Calculated values of formation energy, mean nearest-neighbour distance, maximum zone-centre phonon frequency without LO shift and minimum optical phonon frequency for crystals of three elements

Calculations with PBEsol in VASP gave the formation energy, mean nearest-neighbour distance, maximum zone-centre phonon frequency without LO shift and minimum optical phonon frequency of 15 crystals of three elements, which are listed in the table.

```
crystal      structure  formation energy (eV/atom)  mean nearest-neighbour distance (Å)  max. phonon at Γ, no LO shift (cm⁻¹)  min. optical phonon at Γ (cm⁻¹)
ZrSiO4          P4/nbm                       -3.15                                 1.76                                 891.7                           169.31
AuSiAs    half-Heusler                        0.20                                 2.66                                 177.1                           142.37
TiInAg2        Heusler                       -0.05                                 2.83                                 180.9                           112.18
YCdPt             I4mm                       -0.74                                 2.91                                 206.1                            89.21
MgNi3B           Pm-3m                       -0.27                                 2.07                                 667.0                            82.23
Ba2SbCl           R-3m                       -1.63                                 3.37                                 122.0                            72.25
Al6As5P             Pm                       -0.45                                 2.43                                 413.6                            65.00
Ga3SbAs2          Imm2                       -0.23                                 2.48                                 260.5                            59.86
Cu2GeSe3          Imm2                       -0.23                                 2.37                                 264.4                            51.19
Ag2HgBi          F-43m                        0.21                                 3.04                                  77.5                            50.51
Pb4SeS3          Pm-3m                       -0.53                                 2.98                                 112.0                            34.82
NbAu3Se4         P-43m                       -0.31                                 2.53                                 266.9                            34.55
Na4HgAs2          R-3m                       -0.37                                 2.77                                 232.7                            30.87
Al2GaBi3          P3m1                        0.09                                 2.74                                 290.7                            27.93
K6NCl3           Fm-3m                       -0.90                                 2.91                                 324.0                           -65.17
```

The mean nearest-neighbour distance mostly fell as the maximum zone-centre phonon frequency without LO shift rose across the table. An exception appeared between K6NCl3 and AuSiAs. The maximum zone-centre phonon frequency without LO shift was 324.0 cm⁻¹ for K6NCl3 and 177.1 cm⁻¹ for AuSiAs, but the mean nearest-neighbour distance was 2.91 Å and 2.66 Å, so the mean nearest-neighbour distance of K6NCl3 was larger. Likewise, Al2GaBi3 showed the higher maximum zone-centre phonon frequency without LO shift (290.7 cm⁻¹, compared with 260.5 cm⁻¹ for Ga3SbAs2), while its mean nearest-neighbour distance was larger (2.74 Å, compared with 2.48 Å). Ba2SbCl had the largest mean nearest-neighbour distance, at 3.37 Å, and ZrSiO4 the smallest, at 1.76 Å. A negative frequency in the table marked an imaginary phonon mode and meant that the structure, as computed, was not stable.